# Volume per atom and density of crystals of space group P6/mmm

The volume per atom and density tabulated here were calculated for 16 crystals of space group P6/mmm. The calculations used PBE and were run in the unnamed plane-wave code. Unlike the other columns, the mean atomic mass is taken from the formula rather than from the calculations.

| crystal | volume per atom (Å³) | mean atomic mass (u) | density (g/cm³) |
|---|---|---|---|
| Hf2H3 | 11.55 | 72 | 10.35 |
| Co | 12.02 | 59 | 8.14 |
| CaB2 | 12.18 | 21 | 2.80 |
| TaNb2N3 | 12.23 | 68 | 9.25 |
| Al3C2 | 14.20 | 21 | 2.46 |
| MoSi7 | 15.14 | 37 | 4.01 |
| NaRh2 | 15.97 | 76 | 7.93 |
| V2Br | 16.15 | 61 | 6.23 |
| CaNb2O5 | 18.83 | 38 | 3.37 |
| Si3Te | 19.98 | 53 | 4.40 |
| Ga3Ir2 | 23.82 | 119 | 8.28 |
| GaTl2 | 28.12 | 159 | 9.42 |
| Na2Bi | 28.31 | 85 | 4.99 |
| K2F | 36.47 | 32 | 1.48 |
| GaInTe3 | 38.41 | 113 | 4.91 |
| Ca3Ru2Te | 41.09 | 75 | 3.03 |

As a rule, though not without exceptions, the crystals with a higher mean atomic mass are also those with a higher density. An exception is GaInTe3 compared with TaNb2N3: although the mean atomic mass of GaInTe3 is higher (113 u against 68 u), its density is lower (4.91 g/cm³ against 9.25 g/cm³). The lower density of GaInTe3 compared with TaNb2N3, despite its heavier atoms, is explained by its volume per atom: 38.41 Å³, as opposed to 12.23 Å³. The comparison of Ca3Ru2Te with Co gives a further counter-example. The mean atomic mass of Ca3Ru2Te is higher (75 u versus 59 u), yet its density is lower, at 3.03 g/cm³ as opposed to 8.14 g/cm³. Ca3Ru2Te has heavier atoms than Co, yet each occupies 41.09 Å³ on average against 12.02 Å³. This larger volume per atom accounts for its lower density. Splitting the table, the 3 entries that contain calcium average 3.07 g/cm³ in density, compared with 6.30 g/cm³ for the others.